9 crystals that contain strontium are listed below with their density of states near the Fermi level, Young's modulus and maximum zone-centre phonon frequency without LO shift. All values were calculated with PBEsol in GPAW 26.7.0.

```
crystal            structure  DOS within 0.2 eV of the Fermi level (states/eV per atom)  Young's modulus (GPa)  max. phonon at Γ, no LO shift (cm⁻¹)
SrGa2                 P6/mmm                                                        0.5                   79.3                                226.09
SrSi2              CdI2 type                                                        0.2                   87.8                                416.74
SrCuH3      cubic perovskite                                                        0.1                  116.4                               1034.98
SrTl               CsCl type                                                        0.6                   44.6                                 93.11
SrCd               CsCl type                                                        0.7                   41.4                                106.22
Sr2AgPtAs2             P-6m2                                                        0.3                   86.0                                218.12
SrLi2Ga2              I4/mmm                                                        0.3                   46.1                                353.04
SrMg               CsCl type                                                        0.9                   31.1                                170.77
SrPt2O6                P-31m                                                        1.1                   98.2                                630.76
```

SrCuH3 has the highest Young's modulus in the table (116.4 GPa), and SrMg has the lowest Young's modulus (31.1 GPa). A higher maximum zone-centre phonon frequency without LO shift mostly goes with a higher Young's modulus in this table. One case against the trend: for SrLi2Ga2 the maximum zone-centre phonon frequency without LO shift is 353.04 cm⁻¹ and the Young's modulus is 46.1 GPa, for Sr2AgPtAs2 the maximum zone-centre phonon frequency without LO shift is 218.12 cm⁻¹ and the Young's modulus is 86.0 GPa. The higher maximum zone-centre phonon frequency without LO shift here comes with the lower Young's modulus. The same holds for SrMg against SrTl: maximum zone-centre phonon frequency without LO shift 170.77 cm⁻¹ against 93.11 cm⁻¹, hence higher for SrMg, while the Young's modulus of SrMg (31.1 GPa) is lower than the 44.6 GPa of SrTl.